Films that contain vanadium: density of states near the Fermi level and work function

8 films that contain vanadium with their density of states near the Fermi level and work function, calculated with RPBE in SIESTA 5.4.2. Prior structure relaxation: PBE.

```
crystal         crystal structure                    film  DOS within 0.2 eV of the Fermi level (states/eV per atom)  work function (eV)
VNiPt(010)                   Imm2                   7.3 Å                                                       1.30               4.083
TaV(100)                   P2_1/m                   8.3 Å                                                       1.60               3.086
NbVO4(100)                P-42_1m                   7.1 Å                                                       0.39               5.232
VPtSi(110)           half-Heusler                   8.2 Å                                                       0.70               4.152
ScNb2VB4(010)                Amm2                   6.6 Å                                                       0.70               3.301
V2CoRuSi2(100)             Pmn2_1                   3.7 Å                                                       1.02               4.382
VWO4(100)                    Cmmm                  13.3 Å                                                       0.35               4.486
VNi2Cu3(111)                    –  13 Å, V at the surface                                                       0.72               3.478
```

- Mostly, a crystal with a larger work function has a lower density of states near the Fermi level.
- V2CoRuSi2(100) and ScNb2VB4(010) go against this. V2CoRuSi2(100) has the larger work function (4.382 eV against 3.301 eV) but a higher density of states near the Fermi level (1.02 states/eV per atom against 0.70 states/eV per atom).
- Of all entries, NbVO4(100) has the largest work function and TaV(100) the smallest work function, with 5.232 eV and 3.086 eV.
- The work function of VNiPt(010) (4.083 eV) is close to that of VPtSi(110) (4.152 eV), while their density of states near the Fermi level differs clearly, 1.30 states/eV per atom against 0.70 states/eV per atom.